Data for crystals of space group Cmcm: longitudinal speed of sound, density, mean nearest-neighbour distance and Poisson's ratio

In the table below, 10 crystals of space group Cmcm are listed together with their longitudinal speed of sound, density, mean nearest-neighbour distance and Poisson's ratio, which were calculated with MACE-MPA-0 using MACE.

| crystal | longitudinal speed of sound (km/s) | density (g/cm³) | mean nearest-neighbour distance (Å) | Poisson's ratio |
|---|---|---|---|---|
| VZnO3 | 6.147 | 3.71 | 1.8541 | 0.40 |
| Ti2As2O | 3.977 | 3.62 | 2.0949 | 0.32 |
| Y2ZrO5 | 6.634 | 4.50 | 2.1513 | 0.35 |
| YRe2SiB | 4.967 | 10.23 | 2.2701 | 0.34 |
| FeNi2 | 6.056 | 8.48 | 2.4894 | 0.30 |
| Pt3Si2 | 4.575 | 13.95 | 2.5002 | 0.36 |
| Cu3Ag3Pt | 3.752 | 11.11 | 2.6671 | 0.36 |
| ThAl2Pt | 4.075 | 9.88 | 2.8054 | 0.34 |
| Li2AgBi | 2.783 | 6.32 | 2.8492 | 0.29 |
| RbCaYTe3 | 2.418 | 4.18 | 3.1243 | 0.28 |

For most entries, a higher longitudinal speed of sound is accompanied by a smaller mean nearest-neighbour distance. This does not hold for FeNi2 and Ti2As2O. The longitudinal speed of sound of FeNi2 is higher (6.056 km/s against 3.977 km/s), but its mean nearest-neighbour distance is larger (2.4894 Å against 2.0949 Å). For the 3 crystals that contain oxygen, the mean longitudinal speed of sound is 5.586 km/s. For the remaining crystals it is 4.089 km/s.